This table collects 8 crystals of two elements together with their maximum atomic spin moment, density and density of states near the Fermi level. The values come from calculations with r2SCAN, run in VASP.

| crystal | max. spin moment of an atom (μB) | density (g/cm³) | DOS within 0.2 eV of the Fermi level (states/eV per atom) |
|---|---|---|---|
| FeW3 (R-3m) | 2.8 | 16.93 | 0.56 |
| Co3Pt (Cu3Au type) | 2.1 | 12.65 | 0.69 |
| FePd (R-3m) | 3.2 | 9.78 | 0.85 |
| VRh (CsCl type) | 1.6 | 9.14 | 1.14 |
| MnBi (NiAs type) | 4.1 | 9.00 | 0.35 |
| CoNi (CsCl type) | 2.0 | 8.90 | 1.12 |
| AlFe (CsCl type) | 0.9 | 5.95 | 1.03 |
| PrB6 (Pm-3m) | 2.1 | 4.81 | 0.80 |

Of all the crystals in the table, VRh has the highest density of states near the Fermi level, 1.14 states/eV per atom, and MnBi has the lowest, 0.35 states/eV per atom. The density of states near the Fermi level and the maximum atomic spin moment tend to move in opposite directions: where the density of states near the Fermi level is higher, the maximum atomic spin moment is mostly smaller. Here is one case that does not fit: the density of states near the Fermi level is 0.85 states/eV per atom for FePd and 0.69 states/eV per atom for Co3Pt, while the maximum atomic spin moment is 3.2 μB for FePd and 2.1 μB for Co3Pt, so FePd has the larger maximum atomic spin moment of the two.